Here we collect 15 point defects in crystals that contain zirconium and list their outward shift of the neighbours and maximum shift of a host atom. All values were calculated with PBE+D3(BJ), using GPAW.

```
crystal     crystal structure                                               defect  mean outward shift of neighbours (Å)  max. shift of a host atom (Å)
ZrHfSe3S                 P3m1    Zr-on-Se antisite (site 2 of 3), cell of 24 atoms                                 -0.04                          0.134
ZrSeS                    P3m1                   S-on-Se antisite, cell of 27 atoms                                 -0.02                          0.025
ZrHf3Se3S5                 Pm            S vacancy (site 2 of 5), cell of 23 atoms                                  0.06                          0.065
ZrTaS4                   P2/m  S vacancy (next to 1 Ta and 2 Zr), cell of 23 atoms                                  0.30                          0.413
ZrTiAs2Br2               P2/m                         Ti vacancy, cell of 23 atoms                                  0.09                          0.643
ZrSnS4                  P-3m1           S vacancy (next to 3 Zr), cell of 23 atoms                                  0.07                          0.070
Zr2TeSeS2                P3m1                  Se-on-Te antisite, cell of 24 atoms                                 -0.08                          0.240
ZrWS4                   P-6m2                          W vacancy, cell of 23 atoms                                  0.08                          0.103
ZrSnSe4                 P-3m1                         Sn vacancy, cell of 23 atoms                                 -0.08                          0.950
Zr2SeS3                  P3m1            S vacancy (site 2 of 3), cell of 23 atoms                                  0.07                          0.079
ZrHfSn2S8                P3m1           Sn vacancy (site 2 of 2), cell of 35 atoms                                 -0.26                          1.954
Zr2WMoS8                 P3m1            S vacancy (site 4 of 8), cell of 35 atoms                                  0.03                          0.253
ZrTeSe                   P3m1                         Zr vacancy, cell of 26 atoms                                 -0.06                          0.093
ZrBr3                P6_3/mcm                         Zr vacancy, cell of 23 atoms                                  0.01                          0.412
ZrHfTiSe6                P3m1           Se vacancy (site 6 of 6), cell of 35 atoms                                  0.25                          0.266
```

Knowing the maximum shift of a host atom of a crystal here tells you little about its outward shift of the neighbours. Averaged over the 3 crystals that contain tin, the maximum shift of a host atom is 0.991 Å, compared with 0.227 Å for the remaining ones.